Calculated longitudinal speed of sound and formation energy for crystals that contain lead

We report the longitudinal speed of sound and formation energy of 12 crystals that contain lead. All values were computed with PBE in Quantum ESPRESSO 7.5.

```
crystal              longitudinal speed of sound (km/s)  formation energy (eV/atom)
Ba2TiPbO6 (P4mm)                                    5.2                     -2.3776
Cd3PbF8 (Pm-3m)                                     4.2                     -2.2122
Ba2ZrPbO6 (P4/mmm)                                  5.7                     -2.4479
Au2Pb (cubic Laves)                                 2.8                     -0.0792
Li2PbAsN (P4/mmm)                                   4.0                     -0.0356
SrTi2PbO6 (Fm-3m)                                   6.8                     -2.7042
ZrTiPb2O6 (P4/mmm)                                  5.9                     -2.3270
CdPb2As2 (Cmc2_1)                                   2.6                     -0.0346
SiPbO4 (F-43m)                                      5.2                     -1.4265
Ba2ZrPbO6 (Fm-3m)                                   5.6                     -2.4866
SrZrTiPbO6 (Pmm2)                                   5.1                     -2.7787
LaSn2Pb (P4/mmm)                                    3.2                     -0.5267
```

Crystals with a higher formation energy tend to have a lower longitudinal speed of sound. The trend is not strict. ZrTiPb2O6 and SrZrTiPbO6 run against this trend. ZrTiPb2O6 has the higher formation energy (-2.3270 eV/atom against -2.7787 eV/atom). Yet its longitudinal speed of sound is higher (5.9 km/s against 5.1 km/s).